Computed density of states near the Fermi level, work function, mean nearest-neighbour distance and surface energy across films that contain molybdenum

For this exercise we computed the density of states near the Fermi level, work function, mean nearest-neighbour distance and surface energy of 11 films that contain molybdenum with PBEsol, using GPAW 26.7.0, and collected the results in the following table.

| crystal | crystal structure | film | DOS within 0.2 eV of the Fermi level (states/eV per atom) | work function (eV) | mean nearest-neighbour distance (Å) | surface energy (J/m²) |
|---|---|---|---|---|---|---|
| MoP2(100) | C2/m | 14.7 Å | 0.3 | 4.6 | 2.3936 | 1.73 |
| W3Mo2Si10(001) | C2/m | 14.8 Å | 0.4 | 5.1 | 2.5591 | 2.43 |
| MoAs2(100) | C2/m | 15.8 Å | 0.5 | 4.5 | 2.5406 | 1.35 |
| AlRu2Mo(110) | Heusler | 4.3 Å | 0.6 | 4.8 | 2.4731 | 2.37 |
| TaMoC2(11-20) | P-6m2 | 4.4 Å | 0.7 | 4.3 | 2.0777 | 3.38 |
| ScGa4Mo2(101) | I4/mmm | 4.1 Å | 0.7 | 4.5 | 2.5760 | 1.47 |
| MoSi(001) | P2_13 | 7.3 Å | 0.8 | 4.3 | 2.4970 | 2.46 |
| TiMoC(11-20) | P3m1 | 7.5 Å | 0.8 | 3.6 | 2.0429 | 3.28 |
| AlMo3(010) | Immm | 8.8 Å | 0.9 | 4.8 | 2.6193 | 2.66 |
| WMo(110) | Cmme | 6.4 Å | 1.0 | 4.3 | 2.5969 | 3.67 |
| Ta3Co2Mo(110) | Fmm2 | 4.2 Å | 1.2 | 4.2 | 2.4684 | 3.06 |

If you plot the density of states near the Fermi level against the surface energy, most points follow a rising trend, so a higher surface energy usually means a higher density of states near the Fermi level. Not every pair follows the trend. Compare W3Mo2Si10(001) and ScGa4Mo2(101): the surface energy is 2.43 J/m² for W3Mo2Si10(001) and 1.47 J/m² for ScGa4Mo2(101), while the density of states near the Fermi level is 0.4 states/eV per atom and 0.7 states/eV per atom, so here the density of states near the Fermi level is lower for the crystal whose surface energy is higher. With surface energies of 2.43 J/m² and 2.46 J/m², W3Mo2Si10(001) and MoSi(001) are practically alike in this respect, but their densities of states near the Fermi level of 0.4 states/eV per atom and 0.8 states/eV per atom are clearly apart. The density of states near the Fermi level is highest for Ta3Co2Mo(110), at 1.2 states/eV per atom, and lowest for MoP2(100), at 0.3 states/eV per atom.